Calculated minimum direct gaps of crystals of space group P-4m2

We calculated the minimum direct gaps of 7 crystals of space group P-4m2 with PW91, using GPAW, and collected the results in the table below. Before these calculations, all structures were relaxed with r2SCAN. The mean atomic mass column is derived from the formula alone and is not part of the computed results.

```
crystal   mean atomic mass (u)  minimum direct gap (eV)
NbAlO4                      31                     2.23
ScNbO4                      34                     2.18
YNbO4                       41                     2.12
LaNbO4                      49                     2.09
LuNbO4                      55                     2.00
Si14GeSn                    37                     0.33
Si14GeC                     30                     0.15
```

The minimum direct gap is largest for NbAlO4 (2.23 eV) and smallest for Si14GeC (0.15 eV). We see no clear link between the mean atomic mass and the minimum direct gap for these crystals. For the series ScNbO4 2.18 eV, YNbO4 2.12 eV, LaNbO4 2.09 eV, replacing the element with the next one down the group lowers the minimum direct gap every time.